## Computed shear modulus, elastic constant C11 and band gap, crystals that contain sulfur

For each of 10 crystals that contain sulfur, the shear modulus, elastic constant C11 and band gap were calculated with PBE+D3(BJ) using GPAW 26.7.0 and are given in the table below.

```
crystal            shear modulus (GPa)  C11 (GPa)  band gap (eV)
Li2Be2CS (P4mm)                     63     250.12           1.51
WSeS (P6_3mc)                       48     226.87           0.80
Mo4Te3Se4S (P3m1)                   41     170.65           0.00
ZrS2 (CdI2 type)                    29     138.54           0.63
ZrHf2Se5S (P3m1)                    27     122.26           0.24
Al2S3 (P-3m1)                       26     166.28           1.00
CeZrS2O2 (R3m)                      21     135.44           1.07
In2S3 (P-3m1)                       20     111.82           0.51
Sb2S3 (P-3m1)                       19      90.67           0.35
CdS (wurtzite)                      16      81.96           1.19
```

Of all entries, Li2Be2CS has the highest shear modulus (63 GPa). The lowest belongs to CdS (16 GPa). Crystals with a higher elastic constant C11 mostly have a higher shear modulus as well. Al2S3 departs from the tendency relative to ZrS2: a higher elastic constant C11 (166.28 GPa against 138.54 GPa) with a lower shear modulus (26 GPa against 29 GPa).